Calculated band gaps of crystals that contain oxygen

Calculations with MS2, run in VASP, supplied the band gaps of the 9 crystals that contain oxygen collected in the table below. The crystal structures used here had previously been brought to equilibrium with r2SCAN. One column stands apart: the mean atomic mass is read off the formula, not obtained from the calculations.

```json
[
  {"crystal": "LaCuO2", "structure": "R-3m", "mean atomic mass (u)": 58.6, "band gap (eV)": 2.67},
  {"crystal": "Sr2HfSnO6", "structure": "P4/mbm", "mean atomic mass (u)": 56.8, "band gap (eV)": 3.37},
  {"crystal": "W2TeO9", "structure": "P4/mmm", "mean atomic mass (u)": 53.3, "band gap (eV)": 0.57},
  {"crystal": "LaYTi2O6", "structure": "P4/mmm", "mean atomic mass (u)": 42.0, "band gap (eV)": 0.00},
  {"crystal": "YNbO4", "structure": "P-4m2", "mean atomic mass (u)": 41.0, "band gap (eV)": 1.94},
  {"crystal": "K3NaTe2O6", "structure": "P-3", "mean atomic mass (u)": 41.0, "band gap (eV)": 3.76},
  {"crystal": "CdCO3", "structure": "R-3c", "mean atomic mass (u)": 34.5, "band gap (eV)": 3.14},
  {"crystal": "V2O5", "structure": "I4/mmm", "mean atomic mass (u)": 26.0, "band gap (eV)": 0.00},
  {"crystal": "Si2GeO6", "structure": "C2", "mean atomic mass (u)": 25.0, "band gap (eV)": 5.22}
]
```

Knowing the band gap of a crystal here says little about its mean atomic mass, as the two do not follow each other in any clear way.

Whether all of these crystals can be produced is a question such calculations leave open. Some of them are, for now, purely hypothetical.